### Calculated ionisation energy, band gap and electron affinity of films with (100) faces that contain oxygen

This table holds 12 films with (100) faces that contain oxygen. Its columns give the ionisation energy, band gap and electron affinity. All values came from r2SCAN calculations in VASP 6.6.1. A prior relaxation with PBEsol supplied the crystal structures.

```
crystal          crystal structure                    film  ionisation energy (eV)  band gap (eV)  electron affinity (eV)
La2Si3N4O3(100)            P-42_1m                   7.8 Å                     4.0           2.09                     1.9
SrZrO3(100)                   Pnma                  11.6 Å                     6.1           4.14                     2.0
Bi2SeO2(100)                I4/mmm                   7.7 Å                     5.0           1.71                     3.3
HfSiO4(100)                 P4/nbm                   7.5 Å                     7.9           4.53                     3.3
HfO2(100)                        –  12 Å, O at the surface                     8.0           4.56                     3.5
TiSiO4(100)                 Pmn2_1                   8.4 Å                     6.5           2.63                     3.9
HfTiO4(100)                   Pmma                   7.8 Å                     7.1           2.80                     4.3
Hf5S2O8(100)                     –  12 Å, S at the surface                     6.8           1.87                     4.9
GeO2(100)                 P4_32_12                  10.0 Å                     8.7           3.74                     5.0
TiO2(100)                 P4_2/mnm                   9.2 Å                     8.1           2.77                     5.3
SnO2(100)                   rutile                   7.1 Å                     8.3           2.12                     6.2
WO3(100)                    P4/ncc                   7.9 Å                     8.9           2.00                     6.9
```

The band gap was largest for HfO2(100) (4.56 eV) and smallest for Bi2SeO2(100) (1.71 eV). We looked for a link between band gap and ionisation energy. The table showed none that was clear. La2Si3N4O3(100) and SnO2(100) had nearly the same band gap, 2.09 eV and 2.12 eV. Their ionisation energy differed clearly: 4.0 eV against 8.3 eV.